### Crystals of space group Cm: formation energy, bulk modulus and Young's modulus

Below are calculated formation energy, bulk modulus and Young's modulus for 16 crystals of space group Cm. Method: SevenNet-l3i5, program: SevenNet. These results don't show whether each crystal can be made. Some have only been described on paper.

| crystal | formation energy (eV/atom) | bulk modulus (GPa) | Young's modulus (GPa) |
|---|---|---|---|
| Na4SiGeS4O2 | -1.341 | 28.9 | 35.31 |
| Zn4CdCuO6 | -1.147 | 115.4 | 73.98 |
| Sc2GaInS6 | -1.190 | 38.9 | 51.22 |
| Ga5InSb3As3 | -0.217 | 43.0 | 55.88 |
| Sc2HfSiO7 | -3.295 | 122.8 | 117.52 |
| AlGa2In2As5 | -0.329 | 54.6 | 68.99 |
| MgZn4O5 | -1.672 | 129.3 | 109.67 |
| TiTa2CN2 | -0.897 | 227.8 | 270.87 |
| Ga2Co3Sn2 | -0.166 | 124.0 | 105.33 |
| Al3Co2Ag2 | -0.184 | 104.0 | 72.13 |
| Cr5Te5S3 | -0.418 | 37.4 | 55.68 |
| SiGe | 0.006 | 78.5 | 101.15 |
| La4SeS3O4 | -2.651 | 83.3 | 89.35 |
| Sc2AlInN4 | -1.125 | 200.4 | 263.52 |
| MnFe5Co | -0.042 | 160.5 | 155.59 |
| Al3Ga2InSb6 | -0.148 | 37.6 | 43.87 |

The highest formation energy belongs to SiGe (0.006 eV/atom), the lowest to Sc2HfSiO7 (-3.295 eV/atom). Formation energy and Young's modulus don't follow each other in any obvious way here.